## Crystals of space group Pmm2: minimum optical phonon frequency and Debye temperature

For 21 crystals of space group Pmm2 we calculated the minimum optical phonon frequency and Debye temperature with EAM, running LAMMPS 22 Jul 2025, and the results are summarised below. The mean atomic mass column is derived from the formula and is not a result of the runs.

```
crystal      min. optical phonon at Γ (cm⁻¹)  elastic Debye temperature (K)  mean atomic mass (u)
CoAgAu2                                 65.9                         213.19                   140
CoNiPt2                                 80.3                         264.70                   127
Fe2Ni2PdPt3                             85.7                         276.76                   115
CuPtMo2                                 55.2                         174.08                   113
Ni2AgAu                                 68.0                         239.79                   106
Fe3CoNi4Pt4                             66.8                         277.70                   103
FeCo2Pt                                 97.1                         273.60                    92
TiAlAg6                                 67.0                         243.12                    90
Co3NiPdPt                               65.8                         316.93                    89
CoCuAg2                                 83.7                         257.84                    85
Co2Ni6Pd3Pt                             75.5                         328.23                    82
Co3Ni2Pd3                               50.5                         332.30                    77
FeCo2Ni4Au                             106.2                         337.04                    76
Fe2Ni5Pt                                64.7                         357.73                    75
Fe3CoNi4Pd4                             79.6                         325.71                    74
FeCo2Pd                                102.1                         325.34                    70
Fe3Co4Ni4Pt                             85.3                         352.69                    69
Fe2Co3Ni2Pd                            124.3                         350.68                    64
Co5Cu3                                  84.9                         394.43                    61
FeCo2Ni                                116.5                         381.96                    58
Ti7CoCu8                                34.7                         300.57                    56
```

At the top end, Co5Cu3 reaches a Debye temperature of 394.43 K, and at the bottom end CuPtMo2 has 174.08 K. On the whole, the Debye temperature is lower where the mean atomic mass is higher. One exception is Fe2Ni5Pt, whose mean atomic mass of 75 u is higher than the 56 u of Ti7CoCu8, whilst its Debye temperature, 357.73 K, is higher than 300.57 K. Although their mean atomic masses are close, at 115 u for Fe2Ni2PdPt3 and 113 u for CuPtMo2, the Debye temperatures differ clearly: 276.76 K against 174.08 K.